### Calculated effective hole mass, effective electron mass and band gap of crystals that contain arsenic

The table below lists the calculated effective hole mass, effective electron mass and band gap of 8 crystals that contain arsenic. All values were obtained with revPBE in GPAW. The crystal structures used here had been relaxed beforehand with a different method, PBE.

```
crystal             hole mass (mₑ)  electron mass (mₑ)  band gap (eV)
Al2SbAs (Cm)                 0.197                0.33          1.102
Al4SbAs2P (P-42m)            0.230                0.18          0.682
Al4Sb2AsP (Cm)               0.222                0.37          1.006
BaSrMg4As4 (P-3m1)           0.261                0.48          1.169
Ga6Sb2AsP3 (C2)              0.084                0.04          0.330
CaLiAs (P-62m)               0.283                0.30          1.318
Al3GaB2As6 (Cm)              0.213                0.22          0.430
Ca4LiGaAs4 (Cm)              0.294                0.14          0.300
```

The values of the effective hole mass span from 0.084 mₑ, found for Ga6Sb2AsP3, to 0.294 mₑ, found for Ca4LiGaAs4. No clear connection between the effective hole mass and the band gap emerges from these values.

The band gaps reported here come from revPBE, which usually gives smaller values than measurement.